The table below lists the Debye temperature and volume per atom of 18 crystals that contain copper, calculated with PBEsol in the unnamed plane-wave code.

| crystal | structure | elastic Debye temperature (K) | volume per atom (Å³) |
|---|---|---|---|
| TaCu3Te4 | P-43m | 204.01 | 25.13 |
| InCuSeS | Cc | 254.33 | 22.34 |
| In2Cu2SeS3 | C2 | 267.88 | 21.53 |
| CuAg3Ge4P4S4 | R3m | 287.13 | 20.47 |
| Lu4Zn2CuIr | R-3m | 244.60 | 19.17 |
| AlGa2Cu3S6 | C2/m | 291.43 | 18.72 |
| Cu2PbS2 | I4/mmm | 242.10 | 17.26 |
| Cu3Ag3Sn2 | P-6m2 | 251.81 | 16.14 |
| Ta2CuW | P4/mmm | 281.82 | 15.65 |
| TaCuW2 | P4mm | 340.09 | 15.15 |
| Al2CuPt | P3m1 | 302.17 | 14.36 |
| InCuO2 | R-3m | 338.15 | 13.64 |
| InCu4Pd | F-43m | 307.89 | 13.31 |
| Cu2AgRh | P4/mmm | 286.46 | 13.17 |
| TiCu4Ag | F-43m | 403.15 | 12.95 |
| GaCu7 | Fm-3m | 382.36 | 11.67 |
| Co2CuBiO4 | C2/m | 407.91 | 11.22 |
| CuO | rock salt | 386.22 | 9.10 |

Among these crystals, the highest Debye temperature belongs to Co2CuBiO4, at 407.91 K, and the lowest to TaCu3Te4, at 204.01 K. In general, a larger volume per atom goes with a lower Debye temperature in this table, though not in every case. For In2Cu2SeS3 and Cu2PbS2, the tendency is reversed. Although In2Cu2SeS3 has the larger volume per atom (21.53 Å³ against 17.26 Å³), its Debye temperature of 267.88 K is higher than that of Cu2PbS2, 242.10 K. A further exception is found for CuAg3Ge4P4S4 and Cu3Ag3Sn2: CuAg3Ge4P4S4 has the larger volume per atom (20.47 Å³ against 16.14 Å³), yet its Debye temperature is higher, at 287.13 K compared with 251.81 K for Cu3Ag3Sn2. Taking only the 3 crystals that contain oxygen, the mean Debye temperature comes to 377.43 K. The remaining crystals give 289.82 K.

These results say nothing about whether each crystal can be made. Several exist only on paper.